What the table holds is the maximum gap near the Fermi level, change in volume per atom, distance to the site's neighbours and substitution energy of 8 phosphorus-doped crystals that contain germanium, and every value comes from an LDA calculation run in CP2K.

| crystal | crystal structure | defect | max. gap near the Fermi level (eV) | change in volume (%) | mean distance to neighbours (Å) | substitution energy (eV) |
|---|---|---|---|---|---|---|
| GeO2 | P4_2/mnm | P-doped, cell of 48 atoms | 1.7 | 0.4 | 1.75 | 1.408 |
| Si3Ge7 | R3m | P-doped, cell of 30 atoms | 0.2 | -0.5 | 2.37 | 0.488 |
| SiGe | zinc blende | P-doped, cell of 32 atoms | 0.5 | -0.5 | 2.38 | 0.448 |
| Si3Ge | P2/m | P-doped, cell of 32 atoms | 0.4 | -0.7 | 2.34 | 0.156 |
| GeBi2Te4 | R-3m | P-doped, cell of 28 atoms | 0.4 | -2.5 | 2.72 | 1.067 |
| GeBiSbTe4 | R3m | P-doped, cell of 28 atoms | 0.3 | -2.4 | 2.72 | 0.936 |
| Si3Ge2 | Cm | P-doped, cell of 30 atoms | 0.4 | -0.7 | 2.34 | 0.297 |
| GeBi2Sb2Te7 | P-3m1 | P-doped, cell of 36 atoms | 0.2 | -2.0 | 2.78 | 0.931 |

- Most of the time, the crystal with the larger change in volume per atom is the one with the smaller distance to the site's neighbours.
- Not every pair fits. With -0.5 %, P-doped SiGe has a larger change in volume per atom than P-doped Si3Ge (-0.7 %), and still its distance to the site's neighbours of 2.38 Å is larger than that of P-doped Si3Ge, 2.34 Å.
- Nothing in the table has a change in volume per atom above that of P-doped GeO2, 0.4 %, or below that of P-doped GeBi2Te4, -2.5 %.
- If we take just the 3 crystals that contain tellurium, their change in volume per atom averages -2.3 %, against -0.4 % for the other crystals.

Every defect is neutral. Its energy is for atoms exchanged with the pure elements.